### Table of maximum gap near the Fermi level and maximum atomic spin moment for point defects in crystals that contain zinc

This table gives maximum gap near the Fermi level and maximum atomic spin moment for 11 point defects in crystals that contain zinc. Calculations done in CP2K 2026.2 at the PBE level. Crystal structures: relaxed with PBEsol first. The values here were calculated on those.

```
crystal      crystal structure                                                                                         defect  max. gap near the Fermi level (eV)  max. spin moment of an atom (μB)
ZnCr2O4                 spinel                                                                    O vacancy, cell of 27 atoms                                 1.2                             3.125
ZnCdC4S4N4                 I-4                                                                    C vacancy, cell of 27 atoms                                 0.8                             1.140
Zn2SiO4                  I-42d                                                                   Si vacancy, cell of 27 atoms                                 1.8                             0.840
ZnIn2Te4                   I-4                                                     In vacancy (site 2 of 2), cell of 34 atoms                                 0.2                             0.442
ZnO                   wurtzite                                                                                        6.25% N                                 0.7                             0.400
ZnCl2                    I-42d                                                                     Au-doped, cell of 30 atoms                                 2.0                             0.365
MgZnO2                   P-4m2                                                                   Zn vacancy, cell of 31 atoms                                 2.0                             0.353
ZnSiN2                     R3m  N vacancy (next to 3 Si and 1 Zn), −1.2% biaxial strain in the (0001) plane, cell of 27 atoms                                 0.5                             0.244
MgZnW2O8                    P2                                               Zn-on-W antisite (site 1 of 2), cell of 24 atoms                                 3.0                             0.000
Zn2Cd2TeSe3               P3m1                                                    Cd vacancy (next to 4 Se), cell of 31 atoms                                 0.9                             0.000
ZnCdHgTe3                 P3m1                                                                   Hg vacancy, cell of 23 atoms                                 0.6                             0.000
```

Maximum atomic spin moment shows no clear dependence on maximum gap near the Fermi level in these rows.